**Calculated mean nearest-neighbour distance and band gap for crystals of space group C2 that contain germanium**

This brief covers 12 crystals of space group C2 that contain germanium. Their mean nearest-neighbour distance and band gap were calculated with r2SCAN, run in VASP 6.6.1. Mean atomic masses are taken from the formulae, not from the calculations.

| crystal | mean atomic mass (u) | mean nearest-neighbour distance (Å) | band gap (eV) |
|---|---|---|---|
| ZrTi3Si4Ge4 | 53.1 | 2.5810 | 0.000 |
| TaVMo8Si3Ge3 | 81.4 | 2.5356 | 0.000 |
| Ti4Si7Ge | 38.4 | 2.5316 | 0.000 |
| V2Mo8Si3Ge3 | 73.2 | 2.5236 | 0.000 |
| Mg2Ag4GeSnSe8 | 81.4 | 2.5225 | 0.839 |
| Cd4Ge3SnAs8 | 86.6 | 2.5058 | 0.000 |
| Si9Ge5 | 44.0 | 2.3759 | 0.743 |
| Si11Ge | 31.8 | 2.3572 | 0.770 |
| MgCu2GeSe2S2 | 55.8 | 2.3220 | 0.803 |
| Hf3Ge3N8 | 61.8 | 1.8861 | 2.224 |
| HfSi3Ge2N8 | 37.1 | 1.7652 | 2.533 |
| Si4GeSnO12 | 27.5 | 1.6418 | 4.544 |

As a tendency, a larger band gap goes with a smaller mean nearest-neighbour distance. For Mg2Ag4GeSnSe8 and Si9Ge5 the order is different: Mg2Ag4GeSnSe8 has the larger band gap (0.839 eV versus 0.743 eV), while its mean nearest-neighbour distance (2.5225 Å) is larger than that of Si9Ge5 (2.3759 Å).